### Table: work function and density of states near the Fermi level for films with (001) faces

We look at 12 films with (001) faces in this table. The columns hold the work function and density of states near the Fermi level. Every value was calculated with VASP using PW91. The crystal structures were relaxed beforehand, with PBE.

```
crystal       crystal structure                     film  work function (eV)  DOS within 0.2 eV of the Fermi level (states/eV per atom)
NbC(001)              rock salt                    6.7 Å                3.56                                                        0.4
GaW4S8(001)               F-43m                   14.7 Å                4.70                                                        0.5
Ni3Sn4(001)                C2/m                   15.3 Å                4.34                                                        0.6
Co5Cu2(001)                   –  12 Å, Cu at the surface                4.64                                                        1.1
Fe2Co5(001)                   –  12 Å, Fe at the surface                4.72                                                        1.3
FeB(001)                   Pnma                    8.0 Å                4.76                                                        0.7
Au(001)                     bcc                    8.3 Å                4.96                                                        0.3
Co(001)                       –  12 Å, Co at the surface                4.69                                                        1.2
AlNi(001)                  Pmmn                   15.3 Å                3.92                                                        0.6
MgAl2Cu(001)               Cmcm                    7.1 Å                3.96                                                        0.4
TiSi2(001)                 Cmcm                   12.5 Å                4.46                                                        0.3
TiSe(001)                  Pnma                    9.4 Å                4.00                                                        1.2
```

In this set, Au(001) has the largest work function: 4.96 eV. NbC(001) lies at the other end, with 3.56 eV. Look at the work function and density of states near the Fermi level columns side by side. No clear trend appears in this set.